# Calculated density of states near the Fermi level, mean nearest-neighbour distance and formation energy of crystals that contain tantalum

Below are density of states near the Fermi level, mean nearest-neighbour distance and formation energy for 13 crystals that contain tantalum. These are calculated values, obtained with PBE in GPAW.

| crystal | DOS within 0.2 eV of the Fermi level (states/eV per atom) | mean nearest-neighbour distance (Å) | formation energy (eV/atom) |
|---|---|---|---|
| Ta3Nb (Cmmm) | 1.44 | 2.869 | 0.00 |
| Ta3Cr3Ga2 (Pmm2) | 0.88 | 2.456 | 0.03 |
| TaSiSnC (P3m1) | 0.73 | 2.222 | 0.56 |
| Ta3SiC4 (P-43m) | 0.57 | 1.992 | 0.10 |
| TaMnP2 (P-3m1) | 0.52 | 2.400 | -0.69 |
| TiTaGe2 (Amm2) | 0.49 | 2.730 | -0.30 |
| ScTaGe2Pb2 (C2) | 0.46 | 2.853 | 0.00 |
| TaNiIr2Si4 (Pm) | 0.43 | 2.367 | -0.29 |
| Ta2GaC (P6_3/mmc) | 0.39 | 2.347 | -0.55 |
| TaGe2 (P6_222) | 0.38 | 2.683 | -0.23 |
| TiTa2Nb2C5 (Cm) | 0.31 | 2.202 | -0.72 |
| HfTa2C3 (I4/mmm) | 0.29 | 2.241 | -0.77 |
| TaNbP2 (Pmm2) | 0.19 | 2.543 | -1.00 |

In most cases, the crystal with the higher density of states near the Fermi level also has the higher formation energy. An exception: TaMnP2 has a higher density of states near the Fermi level than TaGe2 (0.52 states/eV per atom against 0.38 states/eV per atom), yet its formation energy of -0.69 eV/atom is lower than the -0.23 eV/atom of TaGe2. The same happens for Ta3Nb and Ta3SiC4. Of the two, Ta3Nb has the higher density of states near the Fermi level (1.44 states/eV per atom vs. 0.57 states/eV per atom). Its formation energy is still lower (0.00 eV/atom vs. 0.10 eV/atom). The highest density of states near the Fermi level is found for Ta3Nb, with 1.44 states/eV per atom. The lowest is found for TaNbP2, with 0.19 states/eV per atom.

Not all of these crystals are known to be makeable. The calculations do not settle this, and some exist only on paper.